**Lattice parameters a in a set of crystals of the Cu3Au type**

The lattice parameters a shown here for 10 crystals of the Cu3Au type were obtained by calculation, with PBE as the method and VASP as the program. The mean atomic mass comes straight from the formula and is not an outcome of the calculations.

```
crystal  a (Å)  mean atomic mass (u)
CsTa3    4.420                168.94
ScW3     4.111                149.12
Dy3Br    4.884                141.85
Ag3B     3.950                 83.61
BaCu3    4.488                 81.99
Zr3H     4.256                 68.67
EuS3     4.270                 62.04
Ca3F     5.174                 34.81
KAl3     4.536                 30.01
Si3B     3.647                 23.77
```

Of all the crystals listed, Ca3F has the largest lattice parameter a (5.174 Å) and Si3B the smallest (3.647 Å). The lattice parameter a and the mean atomic mass do not appear to be connected in any evident way here.